### Results for crystals of three elements: elastic constant C44 and elastic constant C12

Calculated values of elastic constant C44 and elastic constant C12 are reported here for 7 crystals of three elements. All calculations used SOGGA as implemented in VASP.

```
crystal    structure  C44 (GPa)  C12 (GPa)
NaGaSe2        I-42d         16      26.08
InAgSe2        I-42d         19      50.80
AgInTe2        I-42d         20      40.30
GaAgSe2        I-42d         21      56.46
LaScO3         P-6m2         25     104.91
LaLuO3         P-6m2         33      94.68
Ti2Co3Ir3       R-3m        128     184.79
```

The data show a tendency for elastic constant C44 to increase with elastic constant C12: entries with a higher elastic constant C12 mostly have a higher elastic constant C44. InAgSe2 and AgInTe2 do not follow this tendency. InAgSe2 has the higher elastic constant C12 (50.80 GPa against 40.30 GPa), but its elastic constant C44 is lower (19 GPa against 20 GPa). Of all entries, Ti2Co3Ir3 shows the highest elastic constant C44 (128 GPa) and NaGaSe2 the lowest (16 GPa).